### Computed elastic constant C13 and elastic constant C11 of crystals that contain oxygen

Each row holds one of 9 crystals that contain oxygen. The columns give the elastic constant C13 and elastic constant C11, calculated with PBEsol+D3 in SIESTA.

| crystal | C13 (GPa) | C11 (GPa) |
|---|---|---|
| AlAgO2 (R-3m) | 67.3 | 314.00 |
| AlGaIn2O6 (P-6m2) | 130.8 | 273.35 |
| LiInO2 (R-3m) | 44.1 | 243.70 |
| MgGaInO4 (R3m) | 106.0 | 231.49 |
| Mg2Zn3O5 (R3m) | 95.3 | 216.07 |
| Mg3H4O5 (P-3m1) | 20.7 | 197.07 |
| AlAgO2 (I-42d) | 114.1 | 173.91 |
| ZnO (P4_2/mnm) | 141.1 | 146.19 |
| KBiO3 (R-3) | 27.7 | 120.46 |

The elastic constant C13 varies without a clear pattern when the crystals are compared by elastic constant C11. The highest elastic constant C11 in the table belongs to AlAgO2 (R-3m), at 314.00 GPa. The lowest belongs to KBiO3, at 120.46 GPa.